The following 6 films with (110) faces that contain tellurium were calculated with PBE in CP2K. The table gives their work function and density of states near the Fermi level. The calculations use geometries relaxed earlier with PBEsol.

| crystal | crystal structure | film | work function (eV) | DOS within 0.2 eV of the Fermi level (states/eV per atom) |
|---|---|---|---|---|
| InPb4Te5(110) | I4/mmm | 6.4 Å | 4.283 | 0.21 |
| ZrWTe8(110) | P422 | 18.3 Å | 3.955 | 0.33 |
| Cr3Te4(110) | C2/m | 11.2 Å | 4.653 | 0.33 |
| ReMoTe2S2(110) | Imm2 | 5.0 Å | 4.730 | 0.48 |
| ReTe2(110) | Pa-3 | 9.2 Å | 4.567 | 0.69 |
| TaReTe2S2(110) | Imm2 | 5.1 Å | 4.804 | 0.72 |

At 0.72 states/eV per atom, the density of states near the Fermi level of TaReTe2S2(110) is the highest in the set. The density of states near the Fermi level of InPb4Te5(110), 0.21 states/eV per atom, is the lowest. The density of states near the Fermi level mostly increases along with the work function, with some exceptions. One exception is InPb4Te5(110) compared with ZrWTe8(110). Its work function of 4.283 eV exceeds the 3.955 eV of ZrWTe8(110), while its density of states near the Fermi level of 0.21 states/eV per atom is lower than the 0.33 states/eV per atom of ZrWTe8(110). Averaged over the 3 crystals that contain rhenium, the density of states near the Fermi level is 0.63 states/eV per atom. For the rest of the table the mean is 0.29 states/eV per atom.